# Computed distance to the site's neighbours and change in volume per atom for a set of point defects in crystals that contain selenium

Below are 15 point defects in crystals that contain selenium with their distance to the site's neighbours and change in volume per atom. Every value comes from a GFN1-xTB calculation in tblite 0.8.0.

| crystal | crystal structure | defect | mean distance to neighbours (Å) | change in volume (%) |
|---|---|---|---|---|
| Mo2SeS3 | Pmn2_1 | 16.7% P | 2.51 | -3.662 |
| W3MoSe6S2 | P3m1 | 16.7% Sb | 2.74 | -3.165 |
| WMoSe2S2 | P-6m2 | N-doped, cell of 24 atoms | 2.01 | -1.439 |
| W2Mo2SeS7 | Cm | V-doped, cell of 24 atoms | 2.39 | -1.158 |
| WMo3Se2S6 | P3m1 | 16.7% N | 1.98 | -1.114 |
| W3SeS5 | Cm | Nb-doped, cell of 27 atoms | 2.44 | -1.079 |
| InMo6Se8 | R-3 | S-doped, cell of 30 atoms | 2.49 | -0.822 |
| WMo3Se4S4 | P3m1 | 6.25% As | 2.57 | -0.805 |
| W4Se3S5 | P3m1 | Mo-doped, cell of 36 atoms | 2.49 | 0.201 |
| Bi2Se | I4_1/amd | P-doped, cell of 24 atoms | 2.70 | 0.213 |
| W3MoSe4S4 | Cm | 25% Cl | 2.67 | 0.995 |
| W2SeS3 | P3m1 | 16.7% Cl | 2.70 | 1.773 |
| WMoSe4 | Pmmn | 12.5% Bi | 3.02 | 1.950 |
| WMoSe3S | P3m1 | 25% Bi | 2.99 | 3.131 |
| Mo4Se3S5 | Pm | 20% Cl | 2.84 | 3.182 |

The distance to the site's neighbours and the change in volume per atom tend to rise together: a larger distance to the site's neighbours usually comes with a larger change in volume per atom. The tendency does not hold for W3MoSe6S2 with 16.7% Sb and Mo-doped W4Se3S5. The distance to the site's neighbours of W3MoSe6S2 with 16.7% Sb is larger (2.74 Å against 2.49 Å), but its change in volume per atom is smaller (-3.165 % against 0.201 %). The largest distance to the site's neighbours belongs to WMoSe4 with 12.5% Bi (3.02 Å), the smallest distance to the site's neighbours to WMo3Se2S6 with 16.7% N (1.98 Å).